## Calculated Young's modulus, density of states near the Fermi level and volume per atom of crystals of the CsCl type

In the table that follows, each of 11 crystals of the CsCl type is listed with its Young's modulus, density of states near the Fermi level and volume per atom, as calculated in CP2K with optB88-vdW.

<table>
<tr><th>crystal</th><th>Young's modulus (GPa)</th><th>DOS within 0.2 eV of the Fermi level (states/eV per atom)</th><th>volume per atom (Å³)</th></tr>
<tr><td>ScAg</td><td>83.6</td><td>0.879</td><td>20.2</td></tr>
<tr><td>YAl</td><td>83.3</td><td>0.381</td><td>23.5</td></tr>
<tr><td>HfRu</td><td>249.4</td><td>0.247</td><td>16.9</td></tr>
<tr><td>YZn</td><td>82.8</td><td>1.165</td><td>22.7</td></tr>
<tr><td>ZrZn</td><td>104.4</td><td>0.330</td><td>18.7</td></tr>
<tr><td>LaAg</td><td>38.4</td><td>1.234</td><td>28.3</td></tr>
<tr><td>AlRu</td><td>263.8</td><td>0.814</td><td>13.6</td></tr>
<tr><td>YAg</td><td>77.3</td><td>0.663</td><td>24.0</td></tr>
<tr><td>WMo</td><td>344.2</td><td>0.508</td><td>15.9</td></tr>
<tr><td>InNi</td><td>97.8</td><td>0.470</td><td>15.8</td></tr>
<tr><td>TiRu</td><td>275.0</td><td>0.269</td><td>14.6</td></tr>
</table>

Broadly speaking, the crystals with a higher Young's modulus are those with a smaller volume per atom, though the link is a tendency rather than a rule. HfRu and InNi go against this tendency. HfRu has the higher Young's modulus (249.4 GPa against 97.8 GPa), yet its volume per atom is larger: 16.9 Å³ against 15.8 Å³. Consider ScAg 83.6 GPa, YAg 77.3 GPa, LaAg 38.4 GPa. Here one element moves down its group while the rest stays the same, and the Young's modulus drops with every step. The Young's modulus is highest for WMo, at 344.2 GPa, and lowest for LaAg, at 38.4 GPa.